### Calculated density of states near the Fermi level, mean nearest-neighbour distance, formation energy and density of crystals of space group I4mm that contain tin

For 13 crystals of space group I4mm that contain tin, the table gives the density of states near the Fermi level, mean nearest-neighbour distance, formation energy and density as calculated with PBE. The calculations were run in VASP.

| crystal | DOS within 0.2 eV of the Fermi level (states/eV per atom) | mean nearest-neighbour distance (Å) | formation energy (eV/atom) | density (g/cm³) |
|---|---|---|---|---|
| WSnSe5 | 0.4 | 2.473 | 0.0804 | 3.474 |
| InCu2AuSn2 | 0.4 | 2.761 | -0.0033 | 9.225 |
| SnP | 0.3 | 2.637 | -0.0183 | 5.468 |
| Cu2AgAuSn2 | 0.3 | 2.724 | -0.0267 | 9.805 |
| InAuSn | 0.5 | 3.031 | -0.0660 | 10.012 |
| NiCu2AuSn2 | 0.4 | 2.595 | -0.0841 | 10.087 |
| Cu2AuPdSn2 | 0.3 | 2.696 | -0.1813 | 10.310 |
| LuCo2GeSn | 0.6 | 2.490 | -0.3769 | 9.285 |
| BaNi2GeSn | 0.7 | 2.628 | -0.4055 | 6.623 |
| DyCo2GeSn | 1.6 | 2.521 | -0.4249 | 8.750 |
| GdCo2GeSn | 0.7 | 2.522 | -0.4299 | 8.639 |
| LaNi2SiSn | 0.8 | 2.538 | -0.6395 | 7.148 |
| CuSnO2 | 0.6 | 2.068 | -0.8872 | 5.502 |

The two ends of the formation energy column are WSnSe5, whose value of 0.0804 eV/atom is the highest, and CuSnO2, whose value of -0.8872 eV/atom is the lowest. As a general tendency, the formation energy and the density of states near the Fermi level move in opposite directions: crystals whose formation energy is higher usually have a lower density of states near the Fermi level.

One exception is WSnSe5 compared with Cu2AgAuSn2: its formation energy is higher, 0.0804 eV/atom against -0.0267 eV/atom, but its density of states near the Fermi level of 0.4 states/eV per atom is higher than the 0.3 states/eV per atom of Cu2AgAuSn2. For DyCo2GeSn the formation energy is -0.4249 eV/atom, and for GdCo2GeSn it is -0.4299 eV/atom, which is almost the same. The density of states near the Fermi level, on the other hand, is 1.6 states/eV per atom for DyCo2GeSn and 0.7 states/eV per atom for GdCo2GeSn. The 5 crystals that contain gold have a mean formation energy of -0.0723 eV/atom, against -0.3877 eV/atom for the rest.

Volumes calculated with PBE tend to be slightly larger than measured ones, which makes the densities slightly too low.